Each row is one of 9 phosphorus-doped crystals. The columns hold change in volume per atom, substitution energy and distance to the site's neighbours. The values come from rev-vdW-DF2 calculations run in VASP.

| crystal | crystal structure | defect | change in volume (%) | substitution energy (eV) | mean distance to neighbours (Å) |
|---|---|---|---|---|---|
| Sb4Te5Se | R3m | P-doped, cell of 40 atoms | -1.36 | 1.0 | 2.7136 |
| Sc2Pb2Se5 | P-3m1 | P-doped, cell of 36 atoms | -0.56 | 2.4 | 2.5662 |
| NbSe2 | P6_3/mmc | P-doped, cell of 24 atoms | 0.81 | 1.1 | 2.4522 |
| WMo3Te6Se2 | P-6m2 | P-doped, cell of 36 atoms | -1.03 | 0.9 | 2.4318 |
| WMoTeSe3 | P3m1 | P-doped, cell of 24 atoms | -1.80 | 0.1 | 2.4257 |
| NbW3Se6S2 | P3m1 | P-doped, cell of 36 atoms | -0.56 | 1.2 | 2.4228 |
| MoTeSe | P6_3mc | P-doped, cell of 24 atoms | -2.05 | 0.4 | 2.4221 |
| ZrCl3 | P6_3/mcm | P-doped, cell of 24 atoms | 1.77 | 2.4 | 2.4197 |
| TaMoSe4 | P-6m2 | P-doped, cell of 24 atoms | -1.12 | 1.2 | 2.4192 |

No clear trend links substitution energy and distance to the site's neighbours in these data. The distance to the site's neighbours ranges from 2.4192 Å for P-doped TaMoSe4 to 2.7136 Å for P-doped Sb4Te5Se. The 4 crystals that contain molybdenum have a mean distance to the site's neighbours of 2.4247 Å. The others have a mean of 2.5149 Å. The defects carry no charge. Atoms added or removed are taken from or given to the pure elements.